We calculated the degree of spin polarisation near the Fermi level, maximum atomic spin moment and density of states near the Fermi level of 7 crystals that contain yttrium with PBEsol, using VASP 6.6.1, and collect the results in the table below.

```
crystal    structure  degree of spin polarisation (%)  max. spin moment of an atom (μB)  DOS within 0.2 eV of the Fermi level (states/eV per atom)
BaYCuRuO5       P4mm                              0.2                             0.271                                                       0.42
YTiO3           R-3c                             67.4                             0.733                                                       0.41
Y2TiCoO6       Fm-3m                             78.0                             0.740                                                       0.25
LaYV2O6        P-3m1                             63.6                             1.604                                                       0.46
YVO3            Imma                             98.9                             1.767                                                       0.54
LaYFe2O6       I-42m                             66.3                             2.467                                                       0.63
Y2Mn2AlSb       Amm2                             28.5                             2.848                                                       1.26
```

With a density of states near the Fermi level of 1.26 states/eV per atom, Y2Mn2AlSb stands at the upper end of the range, while Y2TiCoO6, at 0.25 states/eV per atom, marks the lower end. A larger maximum atomic spin moment is, for most of the crystals, accompanied by a higher density of states near the Fermi level. Comparing Y2TiCoO6 and BaYCuRuO5 shows a deviation from this behaviour, since Y2TiCoO6 combines a larger maximum atomic spin moment (0.740 μB against 0.271 μB) with a density of states near the Fermi level that is lower (0.25 states/eV per atom against 0.42 states/eV per atom).